### The mean nearest-neighbour distance and formation energy of crystals of four elements

Below are calculated values of the mean nearest-neighbour distance and formation energy for 13 crystals of four elements. The method is PBE, and the program is CP2K. Whether each crystal can be made is not settled by such calculations. Some of them exist only on paper.

| crystal | structure | mean nearest-neighbour distance (Å) | formation energy (eV/atom) |
|---|---|---|---|
| InAgPCl | P-6m2 | 2.7091 | -0.0278 |
| InGeSbS4 | I-4m2 | 2.6707 | -0.2292 |
| Ti3VSi4Ge4 | Imm2 | 2.6608 | -0.2343 |
| Hf2Si2SeS | P4mm | 2.6407 | -1.1047 |
| K2NbAgS4 | Fddd | 2.6135 | -1.0520 |
| TiTaSiGe | Pmn2_1 | 2.5987 | -0.3095 |
| ZrHfCo4Si4 | Cmmm | 2.3690 | -0.7384 |
| CoNi2IrSi4 | P2_1/m | 2.3167 | -0.5172 |
| NiCuRh4S8 | F-43m | 2.2929 | -0.4602 |
| La2VMoN4 | P-6m2 | 2.2472 | -0.7776 |
| AlGaPN | Pc | 2.0609 | -0.4728 |
| Na2TaNbO6 | C2 | 2.0451 | -2.5690 |
| SiGeSn2O8 | Cmmm | 1.8873 | -1.6190 |

Crystals with a higher formation energy mostly have a larger mean nearest-neighbour distance as well. There are exceptions. NiCuRh4S8 and Hf2Si2SeS go against this tendency. The formation energy of NiCuRh4S8 is higher, -0.4602 eV/atom against -1.1047 eV/atom. Yet its mean nearest-neighbour distance is smaller, 2.2929 Å against 2.6407 Å.

AlGaPN and K2NbAgS4 also depart from the trend. With -0.4728 eV/atom, AlGaPN has a higher formation energy than K2NbAgS4, which has -1.0520 eV/atom. The mean nearest-neighbour distance of AlGaPN (2.0609 Å) is still smaller than the mean nearest-neighbour distance of K2NbAgS4 (2.6135 Å). The mean nearest-neighbour distance ranges from 1.8873 Å for SiGeSn2O8 to 2.7091 Å for InAgPCl.